Crystals of 5 elements, calculated transverse speed of sound, shear modulus and formation energy

The table below lists the transverse speed of sound, shear modulus and formation energy of 13 crystals of 5 elements, as calculated with MACE-MPA-0 in MACE. Whether each of these crystals can actually be made is not established by such calculations. Some are known only on paper.

```
crystal                 transverse speed of sound (km/s)  shear modulus (GPa)  formation energy (eV/atom)
CsRbTl2Bi4O8 (C2)                                    1.0                  5.8                      −1.286
Cs4NaLi3Si2O8 (P1)                                   2.0                 15.6                      −2.233
ZnAg2SiSe2S2 (C2)                                    1.8                 16.1                      −0.423
AlGa2InSb3P (Pm)                                     2.2                 23.9                      −0.168
Ba3GeSnB6O16 (P1)                                    2.6                 29.6                      −2.601
AlGa2InCu2O8 (Pm)                                    2.7                 41.2                      −1.669
Li2In2SiGe3O12 (P1)                                  3.1                 44.5                      −2.063
NiPdIr2Si3Ge (Pm)                                    2.7                 72.8                      −0.521
BaSrZrTiO6 (F-43m)                                   3.7                 76.4                      −3.307
BaTaAlPbO6 (F-43m)                                   3.2                 87.7                      −2.755
Ba4ZrHfTi2O12 (I4/mmm)                               3.9                 96.3                      −3.325
Hf4Ti2SiGeO16 (Pmmm)                                 3.8                106.2                      −3.142
Y2Sc2AlInN6 (P2/m)                                   4.4                108.0                      −1.252
```

Of the crystals listed, Y2Sc2AlInN6 has the highest transverse speed of sound, at 4.4 km/s, and CsRbTl2Bi4O8 the lowest, at 1.0 km/s. For most entries, a higher shear modulus is accompanied by a higher transverse speed of sound. ZnAg2SiSe2S2 and Cs4NaLi3Si2O8 run against this tendency. Although ZnAg2SiSe2S2 has the higher shear modulus (16.1 GPa, compared with 15.6 GPa for Cs4NaLi3Si2O8), its transverse speed of sound of 1.8 km/s is lower than the 2.0 km/s of Cs4NaLi3Si2O8. A mean transverse speed of sound of 3.8 km/s is found for the 3 crystals that contain titanium, compared with 2.6 km/s for the rest.